**Computed density, bulk modulus, mean nearest-neighbour distance and Debye temperature, crystals of two elements**

This table holds density, bulk modulus, mean nearest-neighbour distance and Debye temperature of 9 crystals of two elements, each computed with r2SCAN+rVV10 using the unnamed code.

| crystal | density (g/cm³) | bulk modulus (GPa) | mean nearest-neighbour distance (Å) | elastic Debye temperature (K) |
|---|---|---|---|---|
| HfIr3 (Cu3Au type) | 20.665 | 310.1 | 2.78 | 389 |
| AlIr (CsCl type) | 13.668 | 257.0 | 2.59 | 404 |
| LaPd5 (P6/mmm) | 10.222 | 147.1 | 2.74 | 279 |
| RuAs2 (Pnnm) | 8.309 | 168.5 | 2.45 | 493 |
| PbTe (rock salt) | 8.134 | 44.9 | 3.25 | 186 |
| MoB2 (P6_3/mmc) | 7.161 | 315.5 | 1.93 | 906 |
| SnTe (rock salt) | 6.450 | 46.5 | 3.17 | 231 |
| AlNi (CsCl type) | 6.103 | 180.4 | 2.47 | 547 |
| CrB2 (P6_3/mmc) | 5.285 | 300.7 | 1.85 | 1159 |

The bulk modulus and the Debye temperature tend to rise together, with some exceptions. HfIr3 and AlNi run against this: HfIr3 has the higher bulk modulus (310.1 GPa against 180.4 GPa), yet its Debye temperature is lower, 389 K against 547 K.

Of all entries, MoB2 has the highest bulk modulus at 315.5 GPa, while PbTe has the lowest at 44.9 GPa. HfIr3 (bulk modulus 310.1 GPa, Debye temperature 389 K) and MoB2 (bulk modulus 315.5 GPa, Debye temperature 906 K) match in bulk modulus but not in Debye temperature.